Computed volume per atom and minimum direct gap of selected crystals of two elements

Each row of the table is one of 11 crystals of two elements. The columns give the volume per atom and minimum direct gap. All entries were obtained with PBEsol in VASP.

| crystal | structure | volume per atom (Å³) | minimum direct gap (eV) |
|---|---|---|---|
| BiCl3 | ReO3 type | 38.55 | 1.05 |
| Ba3P4 | Fdd2 | 28.86 | 0.40 |
| GeSe2 | I-42d | 26.83 | 1.58 |
| ZnS | P6_422 | 17.36 | 1.70 |
| Pb3O4 | Pbam | 16.55 | 1.54 |
| ZnS | NiAs type | 16.03 | 1.75 |
| NaF | P6_3/mmc | 15.04 | 5.55 |
| Sc2O3 | P-42_1c | 14.17 | 4.19 |
| GeF2 | fluorite | 13.44 | 4.03 |
| MgO | NiAs type | 9.47 | 4.30 |
| BeF2 | rutile | 7.52 | 8.90 |

Where the minimum direct gap is larger, the volume per atom is mostly smaller. NaF does not fit this pattern when set beside GeF2. Its minimum direct gap is larger, 5.55 eV against 4.03 eV. Its volume per atom is larger, 15.04 Å³ against 13.44 Å³. No crystal in the table exceeds the volume per atom of BiCl3, which is 38.55 Å³. None falls below that of BeF2, which is 7.52 Å³. Split the table into the 3 crystals that contain fluorine and the others. The mean volume per atom is 12.00 Å³ in the first group. It is 20.98 Å³ in the second.